This table contains 11 point defects in crystals that contain nitrogen and their maximum atomic spin moment and maximum gap near the Fermi level, each calculated with PBE0@PBE in GPAW. The crystal structures had been relaxed beforehand with PBE.

| crystal | crystal structure | defect | max. spin moment of an atom (μB) | max. gap near the Fermi level (eV) |
|---|---|---|---|---|
| B3PN2 | Cm | P vacancy (site 2 of 2), cell of 35 atoms | 0.1 | 1.50 |
| LiYNCl | R3m | N vacancy, cell of 27 atoms | 0.1 | 1.96 |
| Si3Ge3N8 | Cc | N vacancy (site 4 of 8), cell of 27 atoms | 0.1 | 1.79 |
| Al5GaN6 | P31m | 5.56% C | 0.2 | 3.01 |
| Si3N4 | P31c | Se-doped, cell of 28 atoms | 0.2 | 3.22 |
| AlN | wurtzite | Al vacancy, cell of 35 atoms | 0.2 | 2.97 |
| Si5GeN8 | I-4 | O-doped, cell of 28 atoms | 0.2 | 1.94 |
| Ge3N4 | I-43d | C-doped, cell of 28 atoms | 0.2 | 2.89 |
| GaAlN2 | P3m1 | Al vacancy, cell of 35 atoms | 0.2 | 1.90 |
| AlB2N3 | Cmc2_1 | N interstitial, cell of 49 atoms | 0.2 | 3.05 |
| GaInN2 | R3m | In vacancy, cell of 27 atoms | 0.3 | 1.40 |

Within this set, the maximum gap near the Fermi level does not follow the maximum atomic spin moment in any clear way.